Calculated lattice parameter a, density and density of states near the Fermi level for crystals of space group P6_222

Below, the table shows the lattice parameter a, density and density of states near the Fermi level of 7 crystals of space group P6_222, as we calculate them with RPBE in VASP. We do not calculate the mean atomic mass. We take it from the formula of each crystal. With RPBE, calculated volumes usually exceed measured ones slightly, so the densities fall slightly short.

| crystal | a (Å) | density (g/cm³) | mean atomic mass (u) | DOS within 0.2 eV of the Fermi level (states/eV per atom) |
|---|---|---|---|---|
| Al2Si | 4.81 | 2.81 | 27.35 | 0.4 |
| TaGe2 | 5.05 | 10.76 | 108.74 | 0.4 |
| NbAl2 | 5.06 | 4.69 | 48.96 | 0.8 |
| TaAl2 | 5.05 | 7.57 | 78.30 | 0.7 |
| TaAs2 | 4.96 | 10.56 | 110.26 | 0.6 |
| Al2Sn | 5.26 | 4.49 | 57.56 | 0.5 |
| TaSi2 | 4.83 | 8.84 | 79.04 | 0.4 |

As a rule, the table shows a higher density for crystals whose mean atomic mass is higher. Compared with TaGe2, TaAs2 goes against the trend. It has a higher mean atomic mass, 110.26 u instead of 108.74 u, and still its density of 10.56 g/cm³ is lower than the 10.76 g/cm³ of TaGe2. Dividing the mean atomic mass (in u) by the volume per atom (in Å³) gives the density once the result is multiplied by 1.6605 to convert it to g/cm³. Averaged over the 4 crystals that contain tantalum, the density is 9.43 g/cm³. For the remaining crystals, the mean is 4.00 g/cm³.